The table below lists the mean nearest-neighbour distance and surface energy of 12 films with (001) faces that contain molybdenum. All values were calculated with EAM in LAMMPS.

```
crystal,crystal structure,film,mean nearest-neighbour distance (Å),surface energy (J/m²)
TiMo2(001),Fmmm,13.1 Å,2.74,2.294
W4Mo3(001),I4/mmm,11.0 Å,2.72,3.214
W3Mo4(001),C2/m,10.5 Å,2.69,2.554
WMo2(001),Cmcm,4.4 Å,2.69,2.303
Ta2Mo(001),Fmmm,20.4 Å,2.77,2.134
W5Mo2(001),C2/m,15.8 Å,2.70,2.711
Ta6Mo(001),C2/m,14.5 Å,2.79,2.427
TaMo2(001),Cmcm,4.5 Å,2.71,2.163
W2Mo5(001),C2/m,10.5 Å,2.68,2.574
TiMo(001),P2_1/m,5.1 Å,2.65,1.680
WMo(001),Imma,4.4 Å,2.68,2.381
W2Mo(001),I4/mmm,18.9 Å,2.73,3.211
```

Of the crystals in the table, Ta6Mo(001) has the largest mean nearest-neighbour distance, at 2.79 Å, and TiMo(001) has the smallest, at 2.65 Å. In this table, the surface energy and the mean nearest-neighbour distance show no clear relation to each other.